Table of elastic constant C33 and volume per atom for crystals that contain phosphorus

This table lists the elastic constant C33 and volume per atom of 9 crystals that contain phosphorus. All values were calculated with PET-OMAD-S in UPET 0.3.1.

| crystal | structure | C33 (GPa) | volume per atom (Å³) |
|---|---|---|---|
| RbBa2PCl2 | P-6m2 | 52.54 | 34.5 |
| In4AsP3 | I-42m | 87.63 | 26.1 |
| Ca4P2O | I4/mmm | 123.57 | 21.1 |
| CaSnPN | R3m | 148.66 | 17.1 |
| YScAl2P4 | R-3m | 162.51 | 18.0 |
| Al4AsPN2 | P-42m | 172.65 | 15.2 |
| TaNb2P3 | P-3m1 | 219.06 | 15.9 |
| Al3P2N | P3m1 | 220.76 | 16.8 |
| AlB2PN2 | P3m1 | 513.21 | 9.4 |

Crystals with a higher elastic constant C33 tend to have a smaller volume per atom. Compare Al3P2N with Al4AsPN2. The elastic constant C33 is 220.76 GPa for Al3P2N and 172.65 GPa for Al4AsPN2. By the tendency, you would expect the opposite of what we find: the volume per atom of Al3P2N is larger, 16.8 Å³ against 15.2 Å³.

Keep in mind that these calculations do not show whether every crystal here can be made. Some of them exist only on paper.